The table lists the bulk modulus and longitudinal speed of sound of 15 crystals of space group C2/m, which we calculate with PET-OMAD-S in UPET.

```
crystal      bulk modulus (GPa)  longitudinal speed of sound (km/s)
ZrTiW2C4                 283.72                                6.95
K3La2YTe6                 25.29                                2.98
In2CoAg3O6               132.67                                4.95
GeSn2Te2Se2               44.58                                3.26
SrCa5                     16.52                                3.80
Sb4Te3Se3                 31.96                                2.93
ScInN2                   180.73                                7.07
Pt4SiGe                  203.31                                4.22
Al5GaN6                  256.44                               10.50
Sc2AlN3                  210.90                               10.06
K3LaY2Te6                 27.59                                3.19
Si                        81.27                                8.03
AlCo2CuO4                188.63                                7.15
Nb4W2C3                  227.07                                5.44
CaMg2C3N6                 88.48                                7.21
```

- Crystals with a higher longitudinal speed of sound mostly have a higher bulk modulus as well.
- A comparison of Si and Pt4SiGe runs against this tendency. Si has the higher longitudinal speed of sound of the two (8.03 km/s against 4.22 km/s), while its bulk modulus (81.27 GPa) is lower than that of Pt4SiGe (203.31 GPa).
- Another exception concerns CaMg2C3N6 and Nb4W2C3. The longitudinal speed of sound of CaMg2C3N6 reaches 7.21 km/s, while that of Nb4W2C3 is 5.44 km/s, but the bulk modulus of CaMg2C3N6 is lower at 88.48 GPa compared with 227.07 GPa for Nb4W2C3.
- The bulk modulus is highest for ZrTiW2C4, at 283.72 GPa, and lowest for SrCa5, at 16.52 GPa.